### Maximum atomic spin moment and distance to the site's neighbours of point defects in crystals that contain gallium

The table below gathers 11 point defects in crystals that contain gallium and gives their maximum atomic spin moment and distance to the site's neighbours, all calculated with PBEsol in the unnamed code.

```
crystal     crystal structure                                                             defect  max. spin moment of an atom (μB)  mean distance to neighbours (Å)
Ga2TeS2                I4_1md                                         As-doped, cell of 30 atoms                              0.41                            2.436
LaGaO3                   R-3c                                         Hg-doped, cell of 30 atoms                              0.22                            2.190
Al3Ga2InN6                 Cm                                         Zn-doped, cell of 48 atoms                              0.19                            2.009
Ga3AlN4                    Cm                                         Fe-doped, cell of 32 atoms                              3.40                            1.952
Ga4FeCo3               P4/mmm                                         Hg-doped, cell of 32 atoms                              1.89                            2.637
Ga4GeO8                  C2/m                                          P-doped, cell of 39 atoms                              0.41                            2.289
YAlGaInO6                  R3                                         Sn-doped, cell of 40 atoms                              0.14                            2.241
GaAs                    I-4m2  Er-doped, +3% biaxial strain in the (001) plane, cell of 32 atoms                              2.64                            2.737
Al2GaInO6                  R3                                         Mo-doped, cell of 40 atoms                              1.55                            2.082
TaGaO4                   P2/c                                          P-doped, cell of 24 atoms                              0.12                            2.138
GaN                  wurtzite                                         Fe-doped, cell of 48 atoms                              3.40                            1.956
```

Comparing the maximum atomic spin moment with the distance to the site's neighbours reveals no obvious pattern among these crystals. The largest distance to the site's neighbours in the table belongs to Er-doped GaAs, at 2.737 Å, while Fe-doped Ga3AlN4 sits at the other end with 1.952 Å.